Minimum direct gap and energy above the bulk across sheets that contain chlorine, calculated values

The minimum direct gap and energy above the bulk of 8 sheets that contain chlorine are tabulated below. I obtained them from calculations with LDA, carried out in SIESTA 5.4.2.

```
crystal            form  minimum direct gap (eV)  energy above the bulk (J/m²)
LiBiCl4        2 layers                      2.8                         0.162
Zr2BrN2Cl      3 layers                      1.4                         0.164
Zn3CdCl8       2 layers                      4.4                         0.165
Hf2BrN2Cl      2 layers                      2.1                         0.212
Ti2BrN2Cl      2 layers                      0.9                         0.229
In2BrClO2  single layer                      2.5                         0.238
BiTeCl         3 layers                      0.6                         0.344
AgBiCl2O   single layer                      0.7                         1.202
```

In general, a higher energy above the bulk goes with a smaller minimum direct gap in this set, with some exceptions. I find that In2BrClO2 and Zr2BrN2Cl break the tendency. In2BrClO2 has the higher energy above the bulk (0.238 J/m² to 0.164 J/m²), while its minimum direct gap, 2.5 eV, is larger than that of Zr2BrN2Cl, 1.4 eV. LiBiCl4 and Zn3CdCl8 differ little in energy above the bulk (0.162 J/m² versus 0.165 J/m²) and clearly in minimum direct gap (2.8 eV versus 4.4 eV). AgBiCl2O has the highest energy above the bulk in the table, at 1.202 J/m², and LiBiCl4 the lowest energy above the bulk, at 0.162 J/m².